### A look at the Poisson's ratio and effective electron mass of crystals that contain indium

Here are 9 crystals that contain indium, each with its Poisson's ratio and effective electron mass. None of these numbers is measured. They come from AM05 calculations that I ran in SIESTA. A calculation of this kind cannot settle whether every crystal here can be made, and a few of them exist only on paper.

```
crystal	structure	Poisson's ratio	electron mass (mₑ)
ScIn2Cu3O6	C2/m	0.38	0.59
AlIn2Cu3O6	C2/m	0.36	0.47
InPbI3	Cmcm	0.38	0.33
CaIn2Te4	I-4	0.35	0.28
AlInO3	R3m	0.30	0.25
MgIn2O4	spinel	0.31	0.24
MgZnIn4O8	F-43m	0.32	0.20
ZnIn2O4	spinel	0.32	0.17
InP	wurtzite	0.28	0.05
```

The effective electron mass and the Poisson's ratio largely move in step: the larger the one, the higher the other, as a rule. The tendency does not hold for AlInO3 compared with ZnIn2O4. Although the effective electron mass of AlInO3 is larger (0.25 mₑ against 0.17 mₑ), its Poisson's ratio, 0.30, is lower than the 0.32 of ZnIn2O4.